Calculated volume per atom, shear modulus and formation energy of crystals that contain cadmium

The table below lists the volume per atom, shear modulus and formation energy of 17 crystals that contain cadmium. All values were calculated with PBEsol in VASP 6.6.1.

```
crystal             volume per atom (Å³)  shear modulus (GPa)  formation energy (eV/atom)
ZnCd3TeS3 (R3m)                     25.4                 18.3                     -0.5544
Zn3CdTe3Se (Pmm2)                   28.0                 21.7                     -0.4411
CdPt (P4/mmm)                       16.7                 57.3                     -0.3105
Mg2ZnCdO4 (R-3m)                    10.3                 76.3                     -1.9946
Cd3Se2S (P-3m1)                     21.5                 32.2                     -0.4823
MgCdSe2 (R-3m)                      21.4                 36.4                     -0.8469
MgCdO2 (Pmmn)                       11.3                 71.7                     -1.8912
AlCdAgHgTe4 (I-4)                   32.1                 15.6                     -0.2760
ZnCd3Te4 (P-43m)                    32.5                 16.2                     -0.3772
Li2CdSi (Heusler)                   15.3                 19.9                     -0.1616
SrCd2SbP (P3m1)                     26.4                 25.1                     -0.5188
MgSc6CdC2 (Fm-3m)                   18.8                 47.5                     -0.4093
Mg2ZnCdTe4 (P-4m2)                  32.2                 14.3                     -0.5905
SrCdSnH2 (P3m1)                     18.4                 27.8                     -0.3403
BeCd2HgSe4 (Pmm2)                   25.1                 19.5                     -0.4843
MgAl4CdS8 (F-43m)                   19.0                 34.9                     -1.1175
CdTe (zinc blende)                  34.2                 14.2                     -0.3781
```

Crystals with a higher shear modulus tend to have a smaller volume per atom. MgCdSe2 and Li2CdSi run against this tendency. MgCdSe2 has the higher shear modulus (36.4 GPa against 19.9 GPa), yet its volume per atom is larger (21.4 Å³ against 15.3 Å³). The shear modulus ranges from 14.2 GPa for CdTe to 76.3 GPa for Mg2ZnCdO4.